**Band gaps of crystals of space group P4/mmm: calculated values**

Calculations with G0W0@PBE in VASP 6.6.1 gave the band gaps shown below for 11 crystals of space group P4/mmm. Structural relaxation was done separately, with r2SCAN, prior to these calculations. No calculation is needed for the mean atomic mass, which follows from the formula.

| crystal | mean atomic mass (u) | band gap (eV) |
|---|---|---|
| TiRh | 75.39 | 0.00 |
| ZrTiPb2O6 | 64.95 | 2.55 |
| ZrHfO4 | 55.62 | 4.79 |
| BaSrZr2O6 | 50.34 | 4.75 |
| SrTi2PbO6 | 48.65 | 3.11 |
| K2PdCl4 | 46.63 | 3.85 |
| CaTi2PbO6 | 43.90 | 3.15 |
| SrCaO2 | 39.92 | 5.36 |
| SrZrAl2O6 | 32.88 | 3.10 |
| Li6SbAs | 29.79 | 1.46 |
| SrTiAl2O6 | 28.54 | 1.21 |

For these crystals, the mean atomic mass is not a useful indicator of the band gap.